The table below gives the mean nearest-neighbour distance and minimum direct gap of 10 crystals that contain bromine, as calculated with PBE+D3(BJ) in VASP.

```
crystal,mean nearest-neighbour distance (Å),minimum direct gap (eV)
Sc2I3Br3 (R3),2.740,2.333
CaBr2 (Pnnm),2.880,4.545
MgPbI2Br2 (Pmm2),2.794,2.524
InAgIBr (P3m1),2.913,0.232
BeBrCl (Pbam),2.081,5.963
LiInPBr (R3m),2.563,1.331
CsSnBr3 (cubic perovskite),3.139,0.473
K3BrCl2 (P-3m1),3.264,4.931
TiBr2Cl2 (Cmmm),2.403,0.475
BeIBr (Ima2),2.266,4.509
```

The values of the minimum direct gap and those of the mean nearest-neighbour distance vary independently of one another, as far as this table shows. The values of mean nearest-neighbour distance lie between 2.081 Å, found for BeBrCl, and 3.264 Å, found for K3BrCl2. A similar minimum direct gap, 4.545 eV for CaBr2 and 4.509 eV for BeIBr, is accompanied here by a distinct difference in mean nearest-neighbour distance, 2.880 Å as compared with 2.266 Å. These calculations leave open whether every crystal listed can be synthesised. Several of them exist only on paper.